r2SCAN+rVV10 calculations in VASP 6.6.1 give the refractive index at 589 nm, onset of strong absorption, extinction coefficient at 193 nm and refractive index at 193 nm of the 15 crystals of three elements listed here.

| crystal | structure | refractive index at 589 nm | onset of absorption above 10 per μm (eV) | extinction coefficient at 193 nm | refractive index at 193 nm |
|---|---|---|---|---|---|
| Ga2TeS2 | I4_1md | 2.858 | 2.9 | 1.94 | 2.04 |
| BiFeO3 | P4mm | 3.082 | 2.4 | 1.65 | 2.08 |
| GePb5O8 | P-1 | 2.682 | 2.9 | 1.47 | 1.78 |
| SiPb5O8 | P-1 | 2.698 | 2.9 | 1.38 | 1.79 |
| PdGeO3 | C2/m | 2.399 | 4.2 | 1.27 | 1.51 |
| Mn3MoO6 | R-3 | 1.652 | 0.6 | 1.15 | 2.14 |
| Mn3WO6 | R-3 | 2.087 | 1.4 | 0.95 | 2.10 |
| Ge3SnO6 | R3 | 2.163 | 3.7 | 0.84 | 1.83 |
| LaFeO3 | P4mm | 2.659 | 3.2 | 0.81 | 1.91 |
| GeSnO3 | R-3 | 2.199 | 3.4 | 0.65 | 1.84 |
| B2PN | Amm2 | 3.372 | 2.1 | 0.61 | 2.18 |
| NaCdF3 | cubic perovskite | 1.427 | 5.5 | 0.41 | 1.52 |
| KCdF3 | cubic perovskite | 1.478 | 6.0 | 0.28 | 1.74 |
| RbCdF3 | cubic perovskite | 1.518 | 6.1 | 0.23 | 1.77 |
| CsCdF3 | cubic perovskite | 1.601 | 6.3 | 0.17 | 1.86 |

A higher onset of strong absorption tends to go with a lower refractive index at 193 nm. Against this tendency, CsCdF3 has a higher onset of strong absorption than GePb5O8 (6.3 eV against 2.9 eV) and yet a higher refractive index at 193 nm (1.86 against 1.78).